Here we give the gap between filled and empty levels and maximum atomic spin moment for 14 point defects in crystals that contain scandium. These are calculated values, obtained with LDA in CP2K. Before these calculations, all structures were relaxed with a different method, r2SCAN.

```
crystal     crystal structure                                      defect  gap between filled and empty levels (eV)  max. spin moment of an atom (μB)
ScAl2N3                    Cm            F interstitial, cell of 37 atoms                                       0.3                              0.54
Sc2AlGaN4                 I-4            N interstitial, cell of 33 atoms                                       0.2                              0.35
Sc4AlInN6                C2/m            F interstitial, cell of 49 atoms                                       0.2                              0.59
ScAl3Ga4N8                 Pm  Al vacancy (site 3 of 3), cell of 31 atoms                                       0.2                              0.76
Sc2AlInO6                  R3                  Pb-doped, cell of 40 atoms                                       0.2                              0.42
ScAlN2                 Pna2_1                Al vacancy, cell of 31 atoms                                       0.2                              0.67
ScVO4                  I4_1/a                                      10% Pb                                       0.0                              0.10
ScAlO3                    R3c                                      25% Zr                                       0.0                              0.58
La3ScO6                  Amm2                                     16.7% F                                       0.0                              0.34
ScIn3O6                    R3                  Ca-doped, cell of 40 atoms                                       0.0                              0.08
ScAl5N6                    R3  Al vacancy (site 2 of 3), cell of 23 atoms                                       0.0                              0.81
Sc3InO6                    Cm                                    16.7% Zn                                       0.0                              0.24
Sc4C3                   I-43d                  Mn-doped, cell of 28 atoms                                       0.0                              3.16
ScInO3                    R3m                Sc vacancy, cell of 34 atoms                                       0.0                              0.68
```

We see no consistent pattern linking maximum atomic spin moment to gap between filled and empty levels among these crystals. Mn-doped Sc4C3 has the largest maximum atomic spin moment in the set, at 3.16 μB, while the smallest maximum atomic spin moment belongs to Ca-doped ScIn3O6, at 0.08 μB.